**Results for crystals of space group F-43m: volume per atom and elastic constant C12**

For 16 crystals of space group F-43m, the volume per atom and elastic constant C12 were calculated with PBEsol in the unnamed plane-wave code. The results are given below.

| crystal | volume per atom (Å³) | C12 (GPa) |
|---|---|---|
| PtTeS | 24.7 | 36 |
| ZrSiO4 | 23.3 | 98 |
| ReTeS | 21.0 | 54 |
| SiPb6O8 | 19.7 | 26 |
| LiAu5 | 18.4 | 108 |
| SiSn6O8 | 18.2 | 33 |
| LiZnAuSn | 17.2 | 79 |
| TaNbW2 | 16.5 | 187 |
| SiGe6O8 | 15.8 | 31 |
| InCuAgPd | 15.7 | 139 |
| Cu2AgSn | 15.5 | 119 |
| TaCuW2 | 15.3 | 234 |
| AlNiAg2 | 14.5 | 144 |
| MnAlFeAu | 13.5 | 159 |
| AlCu2Mo | 13.2 | 154 |
| ZrNi4Cu | 12.2 | 147 |

The volume per atom mostly decreases as the elastic constant C12 increases, with some exceptions. One exception is ZrSiO4 compared with SiGe6O8. Its elastic constant C12 of 98 GPa exceeds the 31 GPa of SiGe6O8, while its volume per atom of 23.3 Å³ is larger than the 15.8 Å³ of SiGe6O8.

TaNbW2 and AlNiAg2 also run against the tendency. The elastic constant C12 of TaNbW2 is higher, at 187 GPa compared with 144 GPa, but its volume per atom, 16.5 Å³, is larger than that of AlNiAg2 (14.5 Å³). Moving down the group in SiGe6O8 31 GPa, SiSn6O8 33 GPa, SiPb6O8 26 GPa, the elastic constant C12 does not follow a monotonic course. The largest and smallest values of elastic constant C12 are found for TaCuW2 (234 GPa) and SiPb6O8 (26 GPa) respectively.